### Films that contain platinum: calculated net spin moment per atom and density of states near the Fermi level

We consider 11 films that contain platinum. Their net spin moment per atom and density of states near the Fermi level were calculated at the PBE level with GPAW 26.7.0 and are listed in the table.

| crystal | crystal structure | film | net moment per atom (μB) | DOS within 0.2 eV of the Fermi level (states/eV per atom) |
|---|---|---|---|---|
| Ni3Pt(111) | Cu3Au type | 4.2 Å | 0.65 | 1.8 |
| Ni5Pt(110) | Pmmm | 8.4 Å | 0.65 | 1.7 |
| AlNi6Pt(111) | – | 8 Å, Al at the surface | 0.35 | 1.4 |
| CoNi3Pt2(100) | C2/m | 19.2 Å | 0.77 | 1.3 |
| MnGaFePt(110) | F-43m | 4.2 Å | 1.66 | 1.3 |
| CoNiPt(001) | P2/m | 6.4 Å | 1.04 | 1.2 |
| Co2PdPt(110) | Pmmm | 8.7 Å | 1.15 | 1.2 |
| CoPt(101) | P4/mmm | 6.5 Å | 1.20 | 1.1 |
| FeNi2Pt(110) | Pmmm | 8.5 Å | 1.16 | 1.1 |
| FeCoPt2(110) | Pmmm | 4.4 Å | 1.50 | 1.1 |
| Fe2PdPt(110) | P4/mmm | 5.8 Å | 1.75 | 0.9 |

As a rule, though not without exceptions, the crystals with the higher densities of states near the Fermi level show the smaller net spin moments per atom. Compared with FeNi2Pt(110), MnGaFePt(110) has a higher density of states near the Fermi level (1.3 states/eV per atom versus 1.1 states/eV per atom) but a net spin moment per atom that is larger (1.66 μB versus 1.16 μB), contrary to the general tendency. Among these crystals, Ni3Pt(111) has the highest density of states near the Fermi level, 1.8 states/eV per atom, and Fe2PdPt(110) the lowest, 0.9 states/eV per atom.